VASP calculations at the HSEsol level gave the band gaps of the 8 crystals of space group R32 that contain oxygen listed here. Structure relaxation was done separately, with PBEsol. Unlike the other columns, the mean atomic mass follows directly from the formula.

| crystal | mean atomic mass (u) | band gap (eV) |
|---|---|---|
| ScAlO3 | 24 | 6.309 |
| AlGaO3 | 29 | 5.857 |
| LaCo3B4O12 | 28 | 3.823 |
| ScGaO3 | 33 | 5.598 |
| Sc2ZrPbO6 | 48 | 3.447 |
| ScIn3O6 | 49 | 3.670 |
| YScAl2O6 | 28 | 5.828 |
| ScInO3 | 42 | 4.404 |

- The band gap ranges from 3.447 eV for Sc2ZrPbO6 to 6.309 eV for ScAlO3.
- Crystals with a higher mean atomic mass mostly have a smaller band gap.
- Compare ScGaO3 and LaCo3B4O12: the mean atomic mass is 33 u against 28 u, the band gap 5.598 eV against 3.823 eV, so ScGaO3 combines a higher mean atomic mass with a band gap that is larger.
- Mean band gap: 5.998 eV for the 3 crystals that contain aluminium, 4.188 eV for the rest.
- In the series ScAlO3 6.309 eV, ScGaO3 5.598 eV, ScInO3 4.404 eV, one element moves down its group, and the band gap falls at each step.